A table of Young's modulus and elastic constant C44 for crystals that contain manganese

For 13 crystals that contain manganese, the Young's modulus and elastic constant C44 were calculated with MACE-MPA-0 in MACE, and the table gathers the results.

\begin{tabular}{lrr}
\hline
crystal & Young's modulus (GPa) & C44 (GPa) \\
\hline
MnNiRuGe (F-43m) & 120.2 & 81 \\
MnFeNi3Pt3 (P4mm) & 241.1 & 119 \\
MgMnCdO3 (P3m1) & 55.7 & 19 \\
Ba2TiMnO6 (P4/mmm) & 232.6 & 111 \\
TaNbV3Mn (R3m) & 229.4 & 86 \\
MnNi3 (Cu3Au type) & 255.0 & 125 \\
NaLiMn4S8 (F-43m) & 40.5 & 20 \\
MnCoAs (P-62m) & 154.4 & 55 \\
Mn5Co3Pt2 (P4/mmm) & 212.4 & 129 \\
PrMn2Ge2C (P4/mmm) & 165.9 & 62 \\
MgMnSeS (R3m) & 88.4 & 34 \\
MnFeCo3Ni3 (R-3m) & 236.6 & 81 \\
MnFe2Ni (P3m1) & 186.8 & 55 \\
\hline
\end{tabular}

In most rows, elastic constant C44 and Young's modulus move together: a higher elastic constant C44 usually comes with a higher Young's modulus. The rule does not hold for every pair. MnNiRuGe has a higher elastic constant C44 than MnFe2Ni (81 GPa against 55 GPa), yet a lower Young's modulus (120.2 GPa against 186.8 GPa). Mn5Co3Pt2 and MnFeCo3Ni3 break the pattern as well. At 129 GPa, Mn5Co3Pt2 has the higher elastic constant C44 of the two, compared with 81 GPa for MnFeCo3Ni3, and its Young's modulus is nevertheless lower, at 212.4 GPa against 236.6 GPa. A mean Young's modulus of 221.5 GPa for the 3 crystals that contain iron stands against 155.4 GPa for all the others.